**Computed band gap and ionisation energy for films that contain indium**

The values in this table come from PBE calculations in GPAW 26.7.0 and cover the band gap and ionisation energy of 10 films that contain indium. All calculations use structures relaxed beforehand with r2SCAN.

```
crystal           crystal structure    film  band gap (eV)  ionisation energy (eV)
AlInP2(100)                  Pmn2_1   4.0 Å          2.133                     5.6
InCl(001)                      Cmcm   6.7 Å          2.050                     5.2
InAs(001)                      Pa-3   3.7 Å          1.721                     5.3
InP(11-20)                 wurtzite   8.4 Å          1.575                     5.3
InAlN2(010)                  Pna2_1  10.0 Å          1.265                     5.5
AlGaInAs3(11-20)               P3m1   8.2 Å          1.206                     5.0
InN(10-10)                 wurtzite   6.2 Å          0.728                     5.2
Al2InAs3(11-20)                P3m1   6.2 Å          0.504                     5.3
AlInSbP(11-20)                  R3m   6.4 Å          0.464                     5.1
InSb(10-10)                wurtzite  15.9 Å          0.365                     4.5
```

AlInP2(100) has the highest ionisation energy in the table, at 5.6 eV, and InSb(10-10) the lowest, at 4.5 eV. The table shows a tendency for the band gap to increase along with the ionisation energy. The tendency does not hold between InAlN2(010) and InCl(001): the ionisation energy is 5.5 eV for InAlN2(010) and 5.2 eV for InCl(001), but the band gap is 1.265 eV for InAlN2(010) and 2.050 eV for InCl(001), so InAlN2(010) has the smaller band gap. Likewise, Al2InAs3(11-20) reaches a higher ionisation energy than AlGaInAs3(11-20), 5.3 eV compared with 5.0 eV, while its band gap is smaller, with 0.504 eV for Al2InAs3(11-20) and 1.206 eV for AlGaInAs3(11-20).